The table below lists maximum atomic spin moment and maximum gap near the Fermi level for 8 point defects in crystals that contain chlorine, all calculated with PBE+D3 in SIESTA. All calculations start from structures already relaxed with PBEsol.

```
crystal,crystal structure,defect,max. spin moment of an atom (μB),max. gap near the Fermi level (eV)
Cs2LiInCl4,P4mm,"Te-doped, cell of 32 atoms",0.782,2.388
Cs5RbCl6,P-3m1,"H interstitial, cell of 37 atoms",0.830,2.669
CaH2CClO3,C2/m,"Li interstitial, cell of 33 atoms",0.271,3.130
Na6S2ClO8F,Fm-3m,"Cl-on-S antisite, cell of 36 atoms",0.193,3.152
BaCl2,Pnma,"Cl vacancy (3-fold site), cell of 23 atoms",0.179,4.533
LiCl,rock salt,"S-doped, cell of 54 atoms",0.695,5.592
Na3Ag2Cl5,Immm,"Ag vacancy, cell of 29 atoms",0.119,2.701
Li3Ag3BrCl5,P3m1,"Ag vacancy (site 2 of 3), cell of 35 atoms",0.095,1.976
```

There's no obvious connection between maximum gap near the Fermi level and maximum atomic spin moment in these numbers. The largest maximum atomic spin moment in the table belongs to the H interstitial in Cs5RbCl6 at 0.830 μB, and the smallest to the Ag vacancy in Li3Ag3BrCl5 at 0.095 μB.